**A comparison of crystals that contain selenium by formation energy, mean nearest-neighbour distance and density**

For this report I calculated the formation energy, mean nearest-neighbour distance and density of 8 crystals that contain selenium with PBEsol, using VASP, and the results are collected in the table. The mean atomic mass in the table is not a result of my calculations. It follows directly from the formula of each crystal.

```
crystal,formation energy (eV/atom),mean nearest-neighbour distance (Å),density (g/cm³),mean atomic mass (u)
ZnBe3Se2S2 (R3m),-0.841,2.16,3.88,39.31
Zn3SeC (P3m1),0.296,2.22,6.50,57.42
In4Cu4Se7S (Imm2),-0.418,2.41,5.69,81.15
LuAgSe2 (P2_12_12_1),-1.138,2.68,8.00,110.20
MgHg2Te2Se (Imm2),-0.425,2.71,6.59,126.61
SrCaPb2Se6 (I-42m),-0.770,2.75,5.58,101.59
GeBi2Te2Se2 (Imm2),-0.130,2.77,7.07,129.10
CdSnPbTe2Se (Cm),-0.341,2.94,7.37,128.75
```

When I compared the mean atomic mass with the density, a higher mean atomic mass was most of the time linked to a higher density. I noticed at least one case that does not fit. With 101.59 u, the mean atomic mass of SrCaPb2Se6 is higher than the 57.42 u of Zn3SeC, but the density of SrCaPb2Se6 is lower, at 5.58 g/cm³ against 6.50 g/cm³. At first it seemed odd to me that SrCaPb2Se6 is less dense than Zn3SeC while having heavier atoms. The explanation is that the volume per atom is 30.2 Å³ in SrCaPb2Se6 against 14.7 Å³ in Zn3SeC, and density is mean atomic mass divided by volume per atom. The 3 crystals that contain tellurium have a mean density of 7.01 g/cm³, while the others have a mean of 5.93 g/cm³. Of all the crystals in the table, LuAgSe2 has the highest density (8.00 g/cm³) and ZnBe3Se2S2 the lowest (3.88 g/cm³).